## Point defects in crystals that contain gallium: defect formation energy and maximum shift of a host atom

Calculations with PBE in GPAW 26.7.0 gave the defect formation energy and maximum shift of a host atom of the 14 point defects in crystals that contain gallium in this table.

| crystal | crystal structure | defect | defect formation energy (eV) | max. shift of a host atom (Å) |
|---|---|---|---|---|
| Ga2CdS4 | I-4 | Ga vacancy (site 2 of 2), cell of 34 atoms | 5.49 | 0.108 |
| GaInSbAs | R3m | Ga-on-In antisite, cell of 28 atoms | −0.05 | 0.127 |
| Ga2SbAs | Pmm2 | Sb-on-As antisite (site 2 of 2), cell of 24 atoms | 0.40 | 0.128 |
| Ga4Sb3As | Amm2 | As-on-Sb antisite (site 1 of 2), cell of 32 atoms | −0.29 | 0.130 |
| Na2LiGaAs2 | Cmce | As vacancy (site 2 of 2), cell of 23 atoms | 2.28 | 0.164 |
| ScGaS3 | – | Sc-on-Ga antisite, sheet, cell of 35 atoms | −2.25 | 0.168 |
| Ga2SeS | – | Se vacancy, sheet, cell of 35 atoms | 2.40 | 0.344 |
| AlGa2As3 | P3m1 | As vacancy (next to 1 Al and 3 Ga), cell of 23 atoms | 2.98 | 0.427 |
| GaAs | Pa-3 | Ga vacancy, cell of 31 atoms | 1.82 | 0.446 |
| ZnGa2Te4 | I-4 | Te-on-Zn antisite, cell of 35 atoms | 2.28 | 0.504 |
| Hf2Ga | I4/mcm | Ga interstitial, cell of 25 atoms | 3.19 | 0.595 |
| SrLi3GaTe4 | P-43m | Te vacancy, cell of 35 atoms | 1.41 | 1.209 |
| CsGaS2 | C2/c | Cs interstitial, cell of 33 atoms | 1.05 | 1.575 |
| GaB2As3 | Imm2 | As vacancy (3-fold site), cell of 29 atoms | 2.08 | 2.556 |

At 5.49 eV, the defect formation energy of the Ga vacancy in Ga2CdS4 is the highest. At −2.25 eV, that of the Sc-on-Ga antisite in ScGaS3 is the lowest. Across this table, maximum shift of a host atom and defect formation energy vary without a clear connection. Neutral defects only, with energies for exchange of atoms with the pure elements.